Crystals of three elements: band gap and effective electron mass

What follows are the calculated band gap and effective electron mass of 8 crystals of three elements. The method was PBEsol+D3, and the program was PySCF 2.15.1. The geometries used here were relaxed in advance with PBE. The mean atomic mass needs no simulation. Each formula determines it.

| crystal | structure | mean atomic mass (u) | band gap (eV) | electron mass (mₑ) |
|---|---|---|---|---|
| ZnPbCl6 | R-3 | 60.66 | 0.7 | 0.495 |
| Cs5AgS3 | P-62m | 96.51 | 0.9 | 0.349 |
| ZnGeCl6 | R-3 | 43.84 | 1.3 | 0.491 |
| Al3As2P | P3m1 | 43.63 | 1.3 | 0.355 |
| Si3Ge3N8 | R-3m | 29.59 | 1.5 | 0.315 |
| ZnSnCl6 | R-3 | 49.60 | 1.6 | 0.474 |
| SiGe5N8 | R-3m | 35.95 | 2.0 | 0.382 |
| ZnSiCl6 | R-3 | 38.27 | 2.0 | 0.499 |

Of all the crystals here, ZnSiCl6 has the largest effective electron mass, at 0.499 mₑ. Si3Ge3N8 has the smallest, at 0.315 mₑ. There is no clear link between the mean atomic mass and the effective electron mass in these crystals. The series ZnSiCl6 0.499 mₑ, ZnGeCl6 0.491 mₑ, ZnSnCl6 0.474 mₑ, ZnPbCl6 0.495 mₑ swaps one element for the next one down its group. The effective electron mass goes up at some steps and down at others. On average, the effective electron mass is 0.490 mₑ for the 4 crystals that contain chlorine. For the rest, it is 0.350 mₑ. ZnGeCl6 and Al3As2P have nearly the same mean atomic mass, 43.84 u and 43.63 u. Their effective electron mass differs clearly, 0.491 mₑ against 0.355 mₑ.

Measured band gaps are usually larger than those that PBEsol+D3 predicts.